# Formation energy, minimum optical phonon frequency and maximum zone-centre phonon frequency without LO shift of crystals of space group Cm that contain sulfur

This table covers 9 crystals of space group Cm that contain sulfur. For each, the formation energy, minimum optical phonon frequency and maximum zone-centre phonon frequency without LO shift were computed with r2SCAN. The unnamed code was used.

| crystal | formation energy (eV/atom) | min. optical phonon at Γ (cm⁻¹) | max. phonon at Γ, no LO shift (cm⁻¹) |
|---|---|---|---|
| ZnAu2SnSe3S | -0.2954 | -44 | 314.41 |
| Cd2HgSeS2 | -0.6076 | 29 | 281.62 |
| ZnAg2SnSe3S | -0.4383 | 35 | 311.85 |
| CdCu2SnSe3S | -0.4738 | 50 | 309.65 |
| CaCu2SiSeS3 | -0.9683 | 56 | 514.28 |
| ZnCu2SnSe3S | -0.4979 | 61 | 308.62 |
| Li2MgSiSe3S | -1.1797 | 84 | 489.80 |
| AlGaW2S8 | -0.6967 | 84 | 458.60 |
| Na3Y3Se5S | -2.0294 | 86 | 243.98 |

The formation energy and the minimum optical phonon frequency tend to move in opposite directions. A higher formation energy is mostly found with a lower minimum optical phonon frequency. CdCu2SnSe3S is an exception. Its formation energy is higher than that of Cd2HgSeS2 (-0.4738 eV/atom against -0.6076 eV/atom). Yet its minimum optical phonon frequency, 50 cm⁻¹, is higher than that of Cd2HgSeS2, 29 cm⁻¹. Of all entries, the formation energy of ZnAu2SnSe3S is highest (-0.2954 eV/atom). That of Na3Y3Se5S is lowest (-2.0294 eV/atom).

By convention, an imaginary phonon frequency is written here as a negative number. Any structure with such a frequency is taken to be unstable in this form. Whether each of these crystals can actually be made is not shown by such calculations. Some are known only on paper.